Here is a table of 19 gallium vacancies with their outward shift of the neighbours, defect formation energy and maximum shift of a host atom, all calculated with SevenNet-0+D3(BJ) in SevenNet 0.13.0.

| crystal | crystal structure | defect | mean outward shift of neighbours (Å) | defect formation energy (eV) | max. shift of a host atom (Å) |
|---|---|---|---|---|---|
| Ga3In2P3S3 | Pmm2 | Ga vacancy (next to 3 P and 1 S), cell of 32 atoms | −0.44 | 2.7 | 1.0 |
| Ga2TeSe | P-6m2 | Ga vacancy (next to 1 Ga and 3 Se), cell of 31 atoms | −0.52 | 1.8 | 1.2 |
| GaIn2N3 | P3m1 | Ga vacancy (site 2 of 2), cell of 35 atoms | 0.44 | 6.7 | 0.5 |
| ScAlGa2N4 | P3m1 | Ga vacancy (site 1 of 2), cell of 31 atoms | 0.22 | 7.2 | 0.2 |
| Ga4Se3S | P3m1 | Ga vacancy (site 3 of 4), cell of 31 atoms | −0.62 | 2.1 | 1.1 |
| LaGa2BiO6 | R3 | Ga vacancy (site 1 of 2), cell of 29 atoms | 0.18 | 6.8 | 0.4 |
| GaIn3Se4 | P3m1 | Ga vacancy, cell of 31 atoms | −0.55 | 1.5 | 1.1 |
| GaInAsP | R3m | Ga vacancy, cell of 27 atoms | −0.32 | 2.2 | 0.4 |
| GaAlP2 | Pm | Ga vacancy (site 3 of 3), cell of 23 atoms | −0.30 | 3.0 | 0.4 |
| GaInSeS | P-3m1 | Ga vacancy, cell of 31 atoms | −0.52 | 1.6 | 1.3 |
| Ga2In2SeS3 | P3m1 | Ga vacancy (site 1 of 2), +1.5% biaxial strain in the (0001) plane, cell of 31 atoms | 0.17 | 2.4 | 1.3 |
| AlGa2N3 | I-4m2 | Ga vacancy, cell of 29 atoms | 0.07 | 8.0 | 0.1 |
| Al2GaInN4 | P-42m | Ga vacancy, cell of 31 atoms | 0.16 | 7.5 | 0.2 |
| Ga5Sb2As3 | R3m | Ga vacancy (site 5 of 5), cell of 29 atoms | −0.35 | 1.0 | 0.4 |
| AlGaPN | P3m1 | Ga vacancy (next to 1 N and 3 P), −1% biaxial strain in the (0001) plane, cell of 31 atoms | −0.20 | 0.0 | 0.4 |
| Sc2AlGaN4 | I-4 | Ga vacancy, cell of 31 atoms | 0.25 | 7.2 | 0.3 |
| Ga2NiS4 | – | Ga vacancy, sheet, cell of 27 atoms | −0.29 | 2.1 | 0.4 |
| AlGa2In2As5 | R3m | Ga vacancy (site 2 of 2), cell of 29 atoms | −0.31 | 2.0 | 0.6 |
| Al5Ga3Sb4P4 | R3m | Ga vacancy (site 2 of 3), cell of 47 atoms | −0.36 | 0.9 | 0.4 |

Of all the entries, the Ga vacancy in AlGa2N3 comes out with the highest defect formation energy (8.0 eV) and the Ga vacancy in AlGaPN with the lowest (0.0 eV). The defect formation energy and the outward shift of the neighbours broadly move together here. A higher defect formation energy usually means a larger outward shift of the neighbours, though not in every case. The Ga vacancy in Ga4Se3S goes against this. Its defect formation energy is higher than that of the Ga vacancy in AlGaPN (2.1 eV against 0.0 eV), yet its outward shift of the neighbours is smaller (−0.62 Å against −0.20 Å). Averaged over the 6 entries that contain nitrogen, the defect formation energy is 6.1 eV, compared with 2.3 eV for the remaining ones.

All defects here are neutral. Their energies refer to atoms exchanged with the pure elements.